For 9 crystals that contain oxygen, the band gap and volume per atom were computed at the PBEsol level with VASP. The results are collected in the table.

| crystal | band gap (eV) | volume per atom (Å³) |
|---|---|---|
| Mn3O4 (Fd-3m) | 0.0 | 10.48 |
| CrAgO2 (R3m) | 0.0 | 11.40 |
| PrCrO3 (cubic perovskite) | 0.0 | 10.95 |
| Sr2FeWO6 (Fm-3m) | 0.0 | 12.33 |
| Cd2SnO4 (spinel) | 0.1 | 13.91 |
| Zn2Ga2CdO6 (R3m) | 0.2 | 11.78 |
| LaBi3O8 (Cm) | 0.8 | 14.86 |
| Ba2SrTi3O9 (P4mm) | 1.8 | 12.47 |
| KTi2AlO6 (Amm2) | 3.0 | 15.98 |

A close match in the volume per atom is found between Sr2FeWO6 and Ba2SrTi3O9 (12.33 Å³ and 12.47 Å³). Their band gaps, 0.0 eV and 1.8 eV, are clearly apart. Crystals with a larger volume per atom tend to have a larger band gap as well. This tendency is not followed by Sr2FeWO6 and Zn2Ga2CdO6. Although Sr2FeWO6 has the larger volume per atom (12.33 Å³ against 11.78 Å³), its band gap is smaller (0.0 eV against 0.2 eV).